**Calculated minimum direct gaps for crystals of three elements**

This table gives the minimum direct gaps of 8 crystals of three elements. The values are results of calculations with PBEsol+SOC in VASP. The structures used here come from an earlier relaxation with PBEsol. One column differs in kind. The mean atomic mass follows from the formula and is not a calculated result.

| crystal | structure | minimum direct gap (eV) | mean atomic mass (u) |
|---|---|---|---|
| NbAlC2 | P6_3mc | 0.31 | 35.98 |
| MgZnTe2 | R3m | 1.04 | 86.22 |
| ScAlN2 | R-3m | 1.45 | 24.99 |
| KPbF3 | cubic perovskite | 1.79 | 60.66 |
| Cs2TeCl6 | Fm-3m | 2.67 | 67.35 |
| YCO | C2/m | 2.94 | 38.97 |
| Si3GeC4 | P3m1 | 3.17 | 25.62 |
| Zr3HfO8 | P-4m2 | 4.09 | 48.35 |

Of all entries, Zr3HfO8 has the largest minimum direct gap (4.09 eV). At the other end stands NbAlC2, with 0.31 eV. Here the minimum direct gap does not follow the mean atomic mass in any clear way.